Here we compare 12 films that contain magnesium by their surface energy and mean nearest-neighbour distance. All values come from calculations with PET-OMAD-S in UPET 0.3.1.

```
crystal	crystal structure	film	surface energy (J/m²)	mean nearest-neighbour distance (Å)
MgTa2O6(001)	P4_2/mnm	4.6 Å	2.830	1.866
NaMgAs(001)	P4/nmm	14.2 Å	0.256	2.824
MgSnN2(11-20)	R3m	3.4 Å	1.261	1.950
MgCdS2(11-20)	P3m1	6.2 Å	0.503	2.417
LiMg2Ga(110)	Heusler	9.2 Å	0.619	2.834
MgZn2CdS4(11-20)	P3m1	7.8 Å	0.432	2.317
CaMgTe2(11-20)	P3m1	7.1 Å	0.308	2.803
MgZn3O4(11-20)	R-3m	6.1 Å	1.662	1.997
Mg4TeSe3(11-20)	R3m	8.7 Å	0.405	2.546
MgHgTe2(110)	I-42d	11.4 Å	0.245	2.760
MgZn2O3(11-20)	P3m1	4.8 Å	1.208	1.889
MgHg2Te2Se(100)	I-4m2	9.2 Å	0.207	2.687
```

The lowest surface energy belongs to MgHg2Te2Se(100) (0.207 J/m²), the highest surface energy to MgTa2O6(001) (2.830 J/m²). When we move to crystals whose mean nearest-neighbour distance is larger, the surface energy mostly becomes lower.

LiMg2Ga(110) runs against this tendency: its mean nearest-neighbour distance is larger than that of MgHg2Te2Se(100) (2.834 Å against 2.687 Å), yet its surface energy is higher (0.619 J/m² against 0.207 J/m²). Compare MgZn3O4(11-20) with MgZn2O3(11-20) as well. Here the larger mean nearest-neighbour distance belongs to MgZn3O4(11-20) (1.997 Å, while MgZn2O3(11-20) has 1.889 Å), and still MgZn3O4(11-20) shows a higher surface energy, namely 1.662 J/m² against 1.208 J/m².